**Debye temperature, bulk modulus and volume per atom computed for crystals of three elements**

Below are calculated values of the Debye temperature, bulk modulus and volume per atom for 16 crystals of three elements, obtained with PET-OMAD-S in UPET.

| crystal | elastic Debye temperature (K) | bulk modulus (GPa) | volume per atom (Å³) |
|---|---|---|---|
| InAlSb2 (I-42d) | 225.74 | 46.8 | 31.7 |
| KGeSb (P6_3mc) | 203.53 | 26.9 | 31.2 |
| Hg4Se3S (P-4m2) | 144.91 | 51.8 | 27.9 |
| Y2MgSe4 (spinel) | 226.51 | 53.0 | 27.4 |
| Pb4SeS3 (Pm-3m) | 197.26 | 53.2 | 26.4 |
| In3BAs4 (P-43m) | 274.06 | 66.8 | 23.9 |
| MgCuBi (half-Heusler) | 235.96 | 59.0 | 21.2 |
| InCuSn (P4mm) | 95.68 | 56.8 | 20.4 |
| MgGa2P2 (P6_3/mmc) | 398.32 | 69.8 | 19.0 |
| AlCuAg (P3m1) | 355.29 | 110.6 | 14.6 |
| YTaO4 (I4_1/amd) | 350.86 | 134.3 | 14.4 |
| SrWO4 (I4_1/a) | 296.63 | 69.8 | 14.4 |
| TiWSi4 (Cmme) | 519.33 | 169.7 | 13.6 |
| TaMoC2 (Pmm2) | 570.13 | 297.6 | 10.7 |
| WGe3O8 (Immm) | 616.22 | 197.8 | 10.1 |
| V2MoB6 (R-3m) | 914.84 | 262.2 | 8.0 |

- V2MoB6 stands out with the highest Debye temperature, 914.84 K, whereas the lowest value, 95.68 K, is found for InCuSn.
- On the whole, crystals with a higher Debye temperature also tend to have a higher bulk modulus, although the trend is not without exceptions.
- A counterexample is InAlSb2, whose Debye temperature (225.74 K) is higher than that of InCuSn (95.68 K) but whose bulk modulus (46.8 GPa) is lower than the value for InCuSn (56.8 GPa).
- A further case is KGeSb compared with Hg4Se3S: the Debye temperature of KGeSb is higher (203.53 K against 144.91 K), and still its bulk modulus of 26.9 GPa is lower than the 51.8 GPa found for Hg4Se3S.
- The 3 crystals that contain selenium have a mean Debye temperature of 189.56 K, compared with 388.97 K for the others.